Crystals of space group Pmm2 that contain oxygen: effective electron mass and electronic permittivity

For 12 crystals of space group Pmm2 that contain oxygen, effective electron mass and electronic permittivity were calculated with PBEsol in VASP 6.6.1, and the table gives the results.

```
crystal,electron mass (mₑ),electronic relative permittivity
ZrHfSO3,0.62,6.1
Zr3HfO8,0.79,5.5
ScTaPb2O6,0.32,6.4
Ba2TaBiO6,1.13,4.8
NaYSO,0.44,3.8
BaTi2PbO6,0.75,6.8
Ba2ZrTiO6,0.71,5.4
BaZr2SnO6,0.77,5.5
RbYSO,0.45,3.6
CaZr2PbO6,0.63,5.2
BaSrZrTiO6,0.61,5.5
BaCaTi2O6,0.67,6.0
```

The electronic permittivity is highest for BaTi2PbO6 and lowest for RbYSO. Across these crystals, effective electron mass and electronic permittivity appear unrelated. The electronic permittivity averages 4.5 among the 3 crystals that contain sulfur and 5.7 among the rest.